## Crystals that contain gallium: calculated Young's modulus and band gap

In a series of unnamed-code calculations with rVV10, the Young's modulus and band gap were determined for 8 crystals that contain gallium, and the table summarizes the outcome.

```
crystal        structure  Young's modulus (GPa)  band gap (eV)
GaTlSeS            P-6m2                   35.8            0.0
GaN          zinc blende                  253.5            1.4
ZnAlGaSiAs4          I-4                   99.1            0.7
Ga4TeSe3              Pm                   40.4            0.2
Ga2Se2S3            C2/m                   36.3            0.9
Ga4BiSb3            I4mm                   23.7            0.0
GaAlP2             P-4m2                  121.7            1.6
Ga2CoS4            P-3m1                   57.8            0.0
```

A close match in Young's modulus between GaTlSeS and Ga2Se2S3, 35.8 GPa compared with 36.3 GPa, does not carry over to the band gap, which is 0.0 eV for the former and 0.9 eV for the latter. A general tendency emerges from the data, in that a larger band gap is usually found in crystals with a higher Young's modulus. An exception to the trend appears when Ga2CoS4 is compared with Ga2Se2S3. The Young's modulus of Ga2CoS4, 57.8 GPa, is higher than that of Ga2Se2S3, 36.3 GPa, and still its band gap is smaller, 0.0 eV against 0.9 eV.